The table below lists the effective hole mass, band gap and effective electron mass of 13 crystals of four elements. All values were calculated with r2SCAN in GPAW. Before these calculations, all structures were relaxed with PBE.

| crystal | hole mass (mₑ) | band gap (eV) | electron mass (mₑ) |
|---|---|---|---|
| LiSiBO4 (I-4) | 2.289 | 7.20 | 0.56 |
| LaLuAl2O6 (I-42m) | 1.137 | 4.36 | 0.70 |
| YAl2InO6 (R3) | 1.653 | 3.90 | 0.39 |
| KLiTa2O6 (R3) | 1.645 | 3.14 | 0.68 |
| Lu2GaInO6 (P-6m2) | 1.282 | 2.37 | 0.35 |
| LiPbBO4 (I-4) | 2.627 | 1.66 | 0.63 |
| YScGaN3 (P3m1) | 0.671 | 1.25 | 0.39 |
| AlGaIn2N4 (Cm) | 0.334 | 1.12 | 0.13 |
| Ga2InB3N6 (P3m1) | 1.001 | 0.88 | 0.51 |
| YScAlN3 (P3m1) | 0.440 | 0.78 | 0.32 |
| Ba3ZnP2S (P4/mmm) | 0.389 | 0.57 | 0.44 |
| YScBN3 (P3m1) | 0.414 | 0.53 | 0.33 |
| Ga3In3AsP5 (P3m1) | 0.200 | 0.48 | 0.09 |

The effective hole mass and the effective electron mass tend to increase together. LiSiBO4 and LaLuAl2O6 run against this tendency. LiSiBO4 has the larger effective hole mass (2.289 mₑ against 1.137 mₑ), yet its effective electron mass is smaller (0.56 mₑ against 0.70 mₑ). The effective hole mass hardly separates YAl2InO6 (1.653 mₑ) from KLiTa2O6 (1.645 mₑ). The effective electron mass does, with 0.39 mₑ against 0.68 mₑ. The series YScBN3 0.33 mₑ, YScAlN3 0.32 mₑ, YScGaN3 0.39 mₑ shows no steady trend in the effective electron mass as one element moves down its group.